**Effective hole mass, effective electron mass, volume per atom and minimum direct gap across a set of crystals of three elements**

The following table summarises calculated effective hole mass, effective electron mass, volume per atom and minimum direct gap for 9 crystals of three elements, obtained with PBEsol in VASP.

```
crystal           hole mass (mₑ)  electron mass (mₑ)  volume per atom (Å³)  minimum direct gap (eV)
Al5BiSb4 (R3m)              0.14                0.06                29.837                    0.874
ZnPdP4 (Pc)                 0.74                0.29                16.690                    0.825
Sc5BN6 (R32)                0.66                0.96                12.230                    2.034
CsGeI3 (P4/mbm)             0.04                0.07                40.170                    0.304
Cu2AuI3 (P3m1)              0.30                0.10                28.122                    0.505
InPS4 (I-4)                 0.78                0.35                23.834                    2.414
YAlS3 (Imma)                0.59                0.82                19.415                    1.162
Ag2PtCl6 (Fm-3m)            1.59                0.48                22.056                    1.258
InAlN2 (Pmc2_1)             0.48                0.17                12.754                    1.336
```

The volume per atom ranges from 12.230 Å³ for Sc5BN6 to 40.170 Å³ for CsGeI3. The volume per atom and the effective electron mass broadly move in opposite directions. Where the volume per atom is larger, the effective electron mass is usually smaller. Comparing Ag2PtCl6 with InAlN2 shows a departure from the tendency: Ag2PtCl6 has the larger volume per atom (22.056 Å³ versus 12.754 Å³) but the larger effective electron mass (0.48 mₑ versus 0.17 mₑ).